The table lists mean nearest-neighbour distance and effective hole mass for 8 crystals of space group Cm that contain germanium, calculated with r2SCAN in the unnamed code.

| crystal | mean nearest-neighbour distance (Å) | hole mass (mₑ) |
|---|---|---|
| Si2Ge2Sn | 2.438 | 0.1 |
| SiGe11 | 2.437 | 0.1 |
| Si2Ge3Sn | 2.431 | 0.1 |
| Si3Ge11 | 2.416 | 0.1 |
| Si7GeSn2 | 2.402 | 0.2 |
| Si9Ge2Sn | 2.377 | 0.2 |
| SiGeSnN4 | 1.900 | 0.7 |
| ZrHfGe2O8 | 1.861 | 2.8 |

Mean nearest-neighbour distance is largest for Si2Ge2Sn, at 2.438 Å, and smallest for ZrHfGe2O8, at 1.861 Å. In most pairs of crystals, the one with the larger effective hole mass has the smaller mean nearest-neighbour distance.